**Crystals of space group Pmm2: density and mean nearest-neighbour distance**

The table below lists the density and mean nearest-neighbour distance of 11 crystals of space group Pmm2. All values were calculated with PBEsol in the unnamed code.

| crystal | density (g/cm³) | mean nearest-neighbour distance (Å) |
|---|---|---|
| Co5CuSn2 | 9.85 | 2.5032 |
| CuAg2Pd3Sn2 | 10.77 | 2.7869 |
| Ag3AuPb3Sb | 11.04 | 2.9026 |
| SiGe7 | 4.97 | 2.4282 |
| SnPbTe2 | 7.47 | 3.1512 |
| ZrTiSnPbO6 | 6.88 | 2.0131 |
| Sr2InSbS6 | 3.88 | 2.5542 |
| Ti2Al3Co | 4.52 | 2.6257 |
| Al5InAs6 | 4.10 | 2.4670 |
| HfTi2MoN4 | 8.91 | 2.1304 |
| Hf3W5N8 | 15.60 | 2.1567 |

Sorting by density does not put the mean nearest-neighbour distance values into any recognisable order.